### Table of sheets that contain selenium with their energy above the bulk and mean nearest-neighbour distance

Calculations with MACE-MPA-0+D3(BJ), run in MACE, provide the energy above the bulk and mean nearest-neighbour distance of the 8 sheets that contain selenium in the table below.

| crystal | form | energy above the bulk (J/m²) | mean nearest-neighbour distance (Å) |
|---|---|---|---|
| Bi2Se2S | 3 layers | 0.373 | 2.8796 |
| ZrHf2Se6 | single layer | 0.432 | 2.6788 |
| Zr2Se3S | single layer | 0.435 | 2.6317 |
| ZrHfSe2S2 | single layer | 0.456 | 2.5927 |
| WMoTeSe3 | single layer | 0.507 | 2.5653 |
| MoSeS | 4 layers | 0.582 | 2.4520 |
| AlSe | 2 layers | 0.285 | 2.4505 |
| AgSbP2Se6 | single layer | 0.318 | 2.3430 |

Of all entries, Bi2Se2S has the largest mean nearest-neighbour distance, at 2.8796 Å, and AgSbP2Se6 the smallest mean nearest-neighbour distance, at 2.3430 Å. Knowing the energy above the bulk of a crystal in this table tells us little about its mean nearest-neighbour distance.